# Computed band gap and effective hole mass for a set of crystals of space group P-3m1

For 6 crystals of space group P-3m1, the band gap and effective hole mass were calculated with rSCAN using Quantum ESPRESSO 7.5, and the results are gathered in the following table. Structural relaxation had been performed earlier with PBEsol, and the resulting crystal structures were used as they were. It should be kept in mind that the mean atomic mass is determined by the formula and is not an outcome of the calculations.

| crystal | mean atomic mass (u) | band gap (eV) | hole mass (mₑ) |
|---|---|---|---|
| CaBe2N2 | 17 | 2.363 | 0.56 |
| ZnBe2N2 | 22 | 3.781 | 0.61 |
| Be2CdN2 | 32 | 1.594 | 0.64 |
| MgBe2N2 | 14 | 4.701 | 0.73 |
| Y2O3 | 45 | 4.734 | 0.93 |
| La2SO2 | 68 | 3.399 | 1.45 |

There is a general tendency for the mean atomic mass to increase along with the effective hole mass: a larger effective hole mass usually goes together with a higher mean atomic mass. The comparison between MgBe2N2 and ZnBe2N2 does not fit this picture. The effective hole mass of MgBe2N2 is 0.73 mₑ, larger than the 0.61 mₑ of ZnBe2N2, but the mean atomic mass of MgBe2N2 is lower, at 14 u compared with 22 u. Of all the crystals listed, La2SO2 shows the largest effective hole mass (1.45 mₑ), while the smallest effective hole mass belongs to CaBe2N2 (0.56 mₑ).